The table covers 6 crystals of space group Cmm2 that contain phosphorus. Each row gives the lattice parameter b and lattice parameter c as calculated with r2SCAN in the unnamed code.

| crystal | b (Å) | c (Å) |
|---|---|---|
| Ga2In2AsP3 | 8.090 | 5.7688 |
| Al2In2AsP3 | 8.116 | 5.7440 |
| Ga2In2SbP3 | 8.275 | 5.8842 |
| Al2Ga2Sb3P | 8.466 | 5.9776 |
| GaIn3Sb2P2 | 8.681 | 6.1364 |
| Ga2In2Sb3P | 8.749 | 6.2116 |

There is a tendency for the lattice parameter c to be larger where the lattice parameter b is larger. Compare Al2In2AsP3 with Ga2In2AsP3: at 8.116 Å against 8.090 Å, the lattice parameter b of Al2In2AsP3 is larger, while its lattice parameter c of 5.7440 Å is smaller than the 5.7688 Å of Ga2In2AsP3. The lattice parameter c ranges from 5.7440 Å for Al2In2AsP3 up to 6.2116 Å for Ga2In2Sb3P.